Table of formation energy, volume per atom, band gap and density for crystals that contain germanium

Calculations with PBE+D2, carried out in Quantum ESPRESSO, gave the formation energy, volume per atom, band gap and density of 6 crystals that contain germanium shown in the table. It should be kept in mind that PBE+D2 tends to give band gaps below the measured values.

```
crystal            formation energy (eV/atom)  volume per atom (Å³)  band gap (eV)  density (g/cm³)
Si4Ge3C (P-43m)                         0.192                17.815          0.000            3.988
Si4GeC3 (P-43m)                         0.168                12.592          0.000            3.643
SrGeN2 (P4/nmm)                        −0.557                14.049          0.000            5.563
Sc2Ge2Te5 (P-3m1)                      −0.661                27.832          0.564            5.788
Sc2Ge2Se5 (P-3m1)                      −0.981                23.014          0.741            5.051
Sc2Ge2S5 (P-3m1)                       −1.156                20.432          0.875            3.571
```

A tendency was seen for the band gap to be smaller in crystals with a higher formation energy. In the series Sc2Ge2S5 0.875 eV, Sc2Ge2Se5 0.741 eV, Sc2Ge2Te5 0.564 eV, where only one element changed down a group, the band gap decreased at each step.